The following table reports calculated mean nearest-neighbour distance and surface energy for 10 films with (110) faces, obtained with rigid-ion Morse in LAMMPS 22 Jul 2025.

```
crystal        crystal structure    film  mean nearest-neighbour distance (Å)  surface energy (J/m²)
BaO(110)               rock salt   6.0 Å                               2.7190                   1.00
SrO(110)               rock salt   7.2 Å                               2.5144                   1.09
MnO(110)               rock salt   9.4 Å                               2.1655                   1.73
ZrO2(110)               I4_1/amd   5.7 Å                               2.0230                   2.64
SnO2(110)                 rutile  10.2 Å                               2.0051                   1.94
TiSnO4(110)               I4_1md   7.1 Å                               1.8987                   1.97
GeO2(110)                 rutile   9.4 Å                               1.8282                   1.97
GeSnO4(110)               I4_1md   7.0 Å                               1.8176                   1.96
Zn2SiO4(110)               I-42d   7.5 Å                               1.6909                   1.41
Sc2Si2O7(110)               C2/m   5.1 Å                               1.6835                   1.20
```

The mean nearest-neighbour distance and the surface energy vary largely independently of one another in the present data. Although the mean nearest-neighbour distance is almost identical for ZrO2(110) (2.0230 Å) and SnO2(110) (2.0051 Å), the surface energy differs markedly, at 2.64 J/m² and 1.94 J/m², respectively. With a mean nearest-neighbour distance of 2.7190 Å, BaO(110) stands at the upper end of the range, while Sc2Si2O7(110), at 1.6835 Å, marks the lower end.